### Calculated band gap and lattice parameter b of crystals of space group Fmmm that contain lead

For 9 crystals of space group Fmmm that contain lead we calculated the band gap and lattice parameter b with PBEsol in VASP, and the results are in the table below. Calculations like these don't tell us whether all of these crystals can actually be made, and some of them exist only on paper.

| crystal | band gap (eV) | b (Å) |
|---|---|---|
| MnHg2Pb2 | 0.000 | 8.8510 |
| Pb2TeS | 0.000 | 10.3532 |
| Cs2Pb2Br3Cl3 | 1.496 | 11.4950 |
| Ba2ZrHf2TiPb2O12 | 2.761 | 11.5771 |
| Cs2Pb2IBr2Cl3 | 1.490 | 11.7776 |
| Cs2Pb2I3Br2Cl | 1.255 | 11.8695 |
| SnPb3TeSe2S | 0.000 | 12.2721 |
| Cd2Sn5PbTe6Se2 | 0.000 | 12.3606 |
| Cd2SnPb5Te6Se2 | 0.000 | 12.5462 |

In this table the band gap and the lattice parameter b do not seem to be related in any clear way. In terms of lattice parameter b, MnHg2Pb2 sits at the low end with 8.8510 Å and Cd2SnPb5Te6Se2 at the high end with 12.5462 Å. Crystals that contain selenium (3 of them) have a mean lattice parameter b of 12.3930 Å, compared with 10.9872 Å for the others.